Density and mean nearest-neighbour distance across crystals that contain silver

This table covers 8 crystals that contain silver. Their density and mean nearest-neighbour distance were calculated in UPET 0.3.1 at the PET-OMat-S level. Mean atomic mass is set by the formula alone and is not a calculated quantity.

| crystal | structure | mean atomic mass (u) | density (g/cm³) | mean nearest-neighbour distance (Å) |
|---|---|---|---|---|
| CaAg | CsCl type | 74 | 4.77 | 3.22 |
| ScTlAg2S4 | I-4 | 74 | 4.85 | 2.51 |
| TiAl2Ag | Heusler | 52 | 5.31 | 2.77 |
| Sc2AlAg5 | R-3m | 82 | 7.42 | 2.83 |
| LiZnAg2 | P4/mmm | 72 | 7.52 | 2.74 |
| AlAg3 | Fm-3m | 88 | 8.47 | 2.82 |
| Ag5Ge2 | R-3m | 98 | 8.59 | 2.71 |
| Ag4PtIr3 | P-6m2 | 150 | 15.57 | 2.76 |

Broadly, a higher density goes with a higher mean atomic mass in this set. Despite a density of 5.31 g/cm³, higher than the 4.77 g/cm³ of CaAg, TiAl2Ag has a mean atomic mass of 52 u, which is lower than the 74 u of CaAg. CaAg is the less dense of the two even though its atoms are heavier. The reason is that they take up more room, 25.8 Å³ per atom against 16.4 Å³ for TiAl2Ag. The highest density in the table belongs to Ag4PtIr3 (15.57 g/cm³), the lowest to CaAg (4.77 g/cm³).